# Calculated surface energy and electron affinity: films with (11-20) faces

Let me start with what is in the table: 10 films with (11-20) faces and their surface energy and electron affinity, each value from a Quantum ESPRESSO calculation with PBEsol.

```
crystal             crystal structure   film  surface energy (J/m²)  electron affinity (eV)
Ca2BrN(11-20)                    R-3m  3.7 Å                  0.634                    1.84
BaHfS3(11-20)                    P3m1  8.9 Å                  0.179                    2.53
MgZnO2(11-20)                    P3m1  4.9 Å                  1.261                    3.47
HgTe(11-20)                  wurtzite  4.6 Å                  0.126                    3.54
Zn4CdS5(11-20)                    R3m  5.8 Å                  0.488                    3.72
LiInO2(11-20)                    R-3m  9.5 Å                  1.425                    3.91
ZnCdNCl(11-20)                    R3m  5.2 Å                  0.481                    4.06
Al3P2N(11-20)                    P3m1  7.2 Å                  0.598                    4.06
InAuSb2(11-20)                   P3m1  6.4 Å                  0.266                    4.56
Al2In3As3P2(11-20)                R3m  6.2 Å                  0.726                    4.80
```

Nothing in the table has a surface energy above that of LiInO2(11-20), 1.425 J/m², or below that of HgTe(11-20), 0.126 J/m². Knowing the electron affinity of one of these crystals wouldn't let us guess its surface energy with any confidence.